Below are formation energy, volume per atom and density of states near the Fermi level of 17 crystals that contain hafnium. All values come from r2SCAN calculations in VASP.

| crystal | formation energy (eV/atom) | volume per atom (Å³) | DOS within 0.2 eV of the Fermi level (states/eV per atom) |
|---|---|---|---|
| Hf3Ta3C4 (P3m1) | -0.6641 | 14.19 | 0.4 |
| HfNb3N4 (Pm-3m) | -1.2667 | 11.13 | 0.4 |
| Ba2HfRuO6 (Fm-3m) | -2.9170 | 13.59 | 0.3 |
| HfNb2N3 (P-3m1) | -1.4453 | 10.99 | 0.4 |
| Hf3MoN4 (Imm2) | -1.5515 | 11.11 | 0.3 |
| Zr2HfTiN4 (P2/m) | -1.9621 | 11.34 | 0.4 |
| HfTaN (P31m) | -1.2538 | 14.13 | 0.3 |
| HfWSiC (R3m) | -0.3246 | 14.23 | 0.2 |
| HfCu2P2 (P-3m1) | -0.7147 | 15.16 | 0.1 |
| HfNb2V2N5 (R3m) | -1.3013 | 10.08 | 0.6 |
| HfNb2VC4 (R3m) | -0.7581 | 10.95 | 0.4 |
| HfTa2N3 (P-3m1) | -1.3210 | 10.91 | 0.4 |
| HfTaAlC (P-3m1) | -0.7189 | 15.33 | 0.3 |
| HfTiSnN3 (I4mm) | -0.9544 | 11.70 | 0.3 |
| HfFe2 (cubic Laves) | -0.2618 | 14.38 | 0.5 |
| HfNiSi2 (P4/mmm) | -0.3997 | 14.00 | 0.4 |
| Hf2SiGe3 (C2) | -0.4330 | 17.12 | 0.3 |

The formation energy and the volume per atom largely follow each other: a higher formation energy usually comes with a larger volume per atom. Against this tendency, HfNb2VC4 has a higher formation energy than Ba2HfRuO6 (-0.7581 eV/atom against -2.9170 eV/atom) and still a smaller volume per atom (10.95 Å³ against 13.59 Å³). Likewise, HfNb2V2N5 combines a higher formation energy than Zr2HfTiN4 (-1.3013 eV/atom versus -1.9621 eV/atom) with a smaller volume per atom (10.08 Å³ versus 11.34 Å³). The volume per atom is largest for Hf2SiGe3, at 17.12 Å³, and smallest for HfNb2V2N5, at 10.08 Å³. The mean volume per atom is 11.42 Å³ for the 8 crystals that contain nitrogen and 14.33 Å³ for the remainder. Similar formation energy does not mean similar volume per atom: HfNb3N4 and HfTaN have -1.2667 eV/atom and -1.2538 eV/atom, but 11.13 Å³ and 14.13 Å³.

The calculations do not establish that these crystals can all be made. Some have never existed outside of paper.